## Calculated work function and surface energy of films with (110) faces

We calculated the work function and surface energy of 11 films with (110) faces with PBEsol in GPAW 26.7.0 and give the results in the table.

```
crystal	crystal structure	film	work function (eV)	surface energy (J/m²)
TaAlOs2(110)	Heusler	8.7 Å	4.827	3.10
NbN(110)	I4_1md	4.1 Å	2.910	2.98
TaNb(110)	CsCl type	11.6 Å	4.718	2.45
NbCoSn(110)	half-Heusler	6.2 Å	4.399	2.40
MnCo2Ge(110)	Heusler	8.0 Å	4.800	2.20
Mn2AuIr(110)	P4/mmm	4.0 Å	4.792	2.00
NbAs2(110)	C2/m	9.3 Å	4.969	1.54
RuGe(110)	CsCl type	10.6 Å	4.925	1.52
MgZrGaRu(110)	F-43m	4.5 Å	3.662	1.49
NiPtSiGe(110)	P4mm	7.0 Å	4.915	0.92
MgIn(110)	P4/mmm	9.1 Å	4.005	0.69
```

Of the crystals in the table, TaAlOs2(110) has the highest surface energy, 3.10 J/m², and MgIn(110) the lowest, 0.69 J/m². Sorted by surface energy, the crystals show no clear pattern in their work functions.